Table of mean nearest-neighbour distance, density of states near the Fermi level and density: crystals that contain tin

For this sheet I ran r2SCAN calculations in VASP on 9 crystals that contain tin. The table gives the resulting mean nearest-neighbour distance, density of states near the Fermi level and density. I did not calculate the mean atomic mass. It is fixed by the chemical formula alone.

\begin{tabular}{lrrrrr}
\hline
crystal & structure & mean nearest-neighbour distance (Å) & DOS within 0.2 eV of the Fermi level (states/eV per atom) & density (g/cm³) & mean atomic mass (u) \\
\hline
Zr3Sn & Pm-3n & 2.9008 & 1.3 & 7.3 & 98.10 \\
Mg2AuSn & F-43m & 2.9904 & 0.5 & 7.3 & 91.07 \\
LiPd2Sn & Heusler & 2.7266 & 0.4 & 9.0 & 84.62 \\
HfAg5Sn2 & Pmm2 & 2.9144 & 0.4 & 10.2 & 119.41 \\
Au3Sn & Cu3Au type & 2.9963 & 0.3 & 15.5 & 177.41 \\
BaGa2SnO6 & P4/mmm & 2.0677 & 0.3 & 7.0 & 49.15 \\
SiSn2Pb5 & P3m1 & 2.8309 & 0.2 & 7.3 & 162.69 \\
Pd2GeSn & Pmn2\_1 & 2.5789 & 0.2 & 9.4 & 101.05 \\
SiGe3Sn2 & P3m1 & 2.5450 & 0.0 & 5.1 & 80.57 \\
\hline
\end{tabular}

In this table Au3Sn has the largest mean nearest-neighbour distance, 2.9963 Å, and BaGa2SnO6 the smallest, 2.0677 Å. Crystals with a higher mean atomic mass mostly have a larger mean nearest-neighbour distance as well. One counterexample is SiSn2Pb5 compared with Mg2AuSn. Its mean atomic mass is higher (162.69 u versus 91.07 u), while its mean nearest-neighbour distance is smaller (2.8309 Å versus 2.9904 Å).